For 10 point defects in crystals that contain oxygen, the table gives the maximum gap near the Fermi level, distance to the site's neighbours and substitution energy as PBE calculations in the unnamed code yield them.

\begin{tabular}{lrrrrr}
\hline
crystal & crystal structure & defect & max. gap near the Fermi level (eV) & mean distance to neighbours (Å) & substitution energy (eV) \\
\hline
BaTiO3 & P6\_3/mmc & Ni-doped, cell of 30 atoms & 1.1 & 1.96 & 8.1 \\
MgZn5O6 & Cm & Ag-doped, cell of 36 atoms & 0.8 & 2.24 & 3.8 \\
Ba2NaCu2AgO4 & P-1 & Pd-doped, cell of 30 atoms & 1.5 & 1.98 & 1.0 \\
LaBiI2O2 & – & As-doped, sheet, cell of 24 atoms & 2.2 & 2.35 & 0.8 \\
WMoO6 & P4mm & V-doped, cell of 32 atoms & 0.4 & 1.83 & 0.7 \\
ScTaO4 & C2/c & La-doped, cell of 24 atoms & 3.8 & 2.44 & 0.1 \\
RbNaH2O2 & Pm & Cs-doped, cell of 36 atoms & 2.5 & 3.27 & 0.1 \\
La2Ti2O7 & Cmc2\_1 & Y-doped, cell of 44 atoms & 3.0 & 2.38 & -0.2 \\
AlGaCu2O4 & P-3m1 & Na-doped, cell of 32 atoms & 1.1 & 2.05 & -1.0 \\
NaCuO2 & C2/m & Mg-doped, cell of 48 atoms & 0.4 & 2.19 & -1.8 \\
\hline
\end{tabular}

On the whole, the distance to the site's neighbours grows with the maximum gap near the Fermi level: where the maximum gap near the Fermi level is larger, the distance to the site's neighbours is mostly larger too. Compare Ni-doped BaTiO3 with Mg-doped NaCuO2: the maximum gap near the Fermi level of Ni-doped BaTiO3, 1.1 eV, exceeds that of Mg-doped NaCuO2, 0.4 eV, yet the distance to the site's neighbours of Ni-doped BaTiO3, 1.96 Å, is smaller than the 2.19 Å of Mg-doped NaCuO2. Another pair runs against the tendency. Although Pd-doped Ba2NaCu2AgO4 shows the larger maximum gap near the Fermi level (1.5 eV, compared with 0.8 eV for Ag-doped MgZn5O6), its distance to the site's neighbours of 1.98 Å is smaller than that of Ag-doped MgZn5O6 (2.24 Å).

These energies describe neutral defects, for atoms exchanged with the pure elements.